### Table of mean nearest-neighbour distance, density, bulk modulus and shear modulus for crystals that contain tellurium

The table below lists 9 crystals that contain tellurium with their mean nearest-neighbour distance, density, bulk modulus and shear modulus, all calculated with PET-OMAD-S in UPET.

| crystal | structure | mean nearest-neighbour distance (Å) | density (g/cm³) | bulk modulus (GPa) | shear modulus (GPa) |
|---|---|---|---|---|---|
| Sc2TeS2 | Immm | 2.6095 | 3.9 | 50 | 32.2 |
| Zn6Te5Se | P-4m2 | 2.5895 | 5.7 | 50 | 23.4 |
| Pt2RuTe6 | C2/m | 2.6571 | 9.6 | 63 | 20.5 |
| GaInCu2Te4 | I-4 | 2.5970 | 6.0 | 50 | 20.3 |
| Al2CdTe2Se2 | Ama2 | 2.5079 | 4.8 | 33 | 16.6 |
| Li2Te | antifluorite | 2.7918 | 3.5 | 28 | 15.4 |
| LaPb3Te4 | Pm-3m | 3.2317 | 7.8 | 46 | 14.3 |
| ZnCd3Hg4Te8 | Cm | 2.7694 | 6.9 | 41 | 13.1 |
| SrMgTe4 | P2_1/c | 2.8947 | 5.2 | 33 | 11.6 |

Broadly speaking, the crystals whose shear modulus is higher are the ones whose mean nearest-neighbour distance is smaller. One exception is Sc2TeS2 compared with Al2CdTe2Se2: Sc2TeS2 has the higher shear modulus of the two (32.2 GPa against 16.6 GPa), yet its mean nearest-neighbour distance is larger (2.6095 Å against 2.5079 Å). Of all the crystals listed, LaPb3Te4 has the largest mean nearest-neighbour distance at 3.2317 Å, while Al2CdTe2Se2 has the smallest at 2.5079 Å.